So far, 12 crystals of space group Amm2 have been calculated with WC in Quantum ESPRESSO 7.5, and their band gaps are listed in the table. The crystal structures used here had been relaxed beforehand with PBE. The column of mean atomic masses follows from each formula and needs no calculation.

| crystal | mean atomic mass (u) | band gap (eV) |
|---|---|---|
| CaSn2PbO6 | 58 | 0.968 |
| BaSrZr2O6 | 50 | 3.167 |
| BaSn2PbO6 | 68 | 0.612 |
| PtWGe | 151 | 0.000 |
| ScZr2Ru3P3 | 69 | 0.000 |
| SrSn2PbO6 | 63 | 0.887 |
| KLaZr2O6 | 46 | 3.219 |
| Hf3SnO8 | 65 | 2.737 |
| Ga4As3P | 67 | 0.313 |
| KScHf2O6 | 54 | 3.455 |
| NaScZr2O6 | 35 | 3.121 |
| BaCaLi2Zn2 | 54 | 0.000 |

With one element moving down its group, the band gap falls throughout: CaSn2PbO6 0.968 eV, SrSn2PbO6 0.887 eV, BaSn2PbO6 0.612 eV. Crystals with a larger band gap mostly have a lower mean atomic mass, though not in every case. Against this trend, Hf3SnO8 has a larger band gap than BaCaLi2Zn2 (2.737 eV and 0.000 eV), but its mean atomic mass of 65 u is higher than the 54 u of BaCaLi2Zn2. For the rest of the table the mean band gap is 0.078 eV, whereas the 8 crystals that contain oxygen average 2.271 eV.